Calculations with r2SCAN-L in VASP provide the density, lattice parameter a, density of states near the Fermi level and Fermi velocity of 12 crystals of space group R-3m, which are given in the table below.

```
crystal,density (g/cm³),a (Å),DOS within 0.2 eV of the Fermi level (states/eV per atom),mean Fermi velocity (×10⁵ m/s)
HfTaC2,13.531,3.2121,0.281,7.4
Li,0.590,3.0502,0.472,7.8
Rh,12.143,2.7108,1.630,3.8
TiNbC2,6.371,3.1220,0.324,6.1
ZrNbC2,7.142,3.2423,0.326,6.2
NbVC2,6.852,3.0751,0.460,4.6
ZrTaC2,10.218,3.2349,0.287,7.2
CoNiO2,6.498,2.8051,0.277,3.2
NiPdO2,7.605,2.8794,0.610,3.0
TaVC2,10.450,3.0768,0.429,4.7
TiPt,12.635,2.8996,1.347,3.2
TaNbC2,10.990,3.1675,0.350,7.2
```

In general, a higher Fermi velocity goes together with a larger lattice parameter a. An exception is Li. Its Fermi velocity of 7.8 ×10⁵ m/s exceeds the 6.2 ×10⁵ m/s of ZrNbC2, but its lattice parameter a, 3.0502 Å, is smaller than that of ZrNbC2, 3.2423 Å.

Separating the 7 crystals that contain carbon from the others gives mean Fermi velocities of 6.2 ×10⁵ m/s and 4.2 ×10⁵ m/s, respectively. The Fermi velocity is highest for Li, at 7.8 ×10⁵ m/s, and lowest for NiPdO2, at 3.0 ×10⁵ m/s.